Numerical results for crystals of space group Imm2: volume per atom and density of states near the Fermi level

Listed below are 13 crystals of space group Imm2 with their volume per atom and density of states near the Fermi level, calculated in SIESTA at the optB88-vdW level.

| crystal | volume per atom (Å³) | DOS within 0.2 eV of the Fermi level (states/eV per atom) |
|---|---|---|
| CoNiPdSi6 | 14.5 | 0.25 |
| TiSnAs2Se2 | 23.3 | 0.74 |
| La2GaCo2As | 21.0 | 0.90 |
| La2GaPd2As | 23.5 | 0.47 |
| TiSnAs2S2 | 21.2 | 0.59 |
| La2GaNi2As | 21.2 | 0.65 |
| ScB3N4 | 10.5 | 0.18 |
| B3SbN4 | 13.4 | 0.20 |
| La2GaPt2As | 23.5 | 0.47 |
| Mg2Cu3O5 | 11.9 | 0.82 |
| NiPdIrSi6 | 15.4 | 0.22 |
| TiTaN2 | 10.4 | 0.68 |
| CoNiCu | 11.2 | 1.23 |

No consistent trend connects the volume per atom with the density of states near the Fermi level here. For ScB3N4 and TiTaN2, the volume per atom nearly coincides (10.5 Å³, 10.4 Å³), while the density of states near the Fermi level separates them (0.18 states/eV per atom, 0.68 states/eV per atom).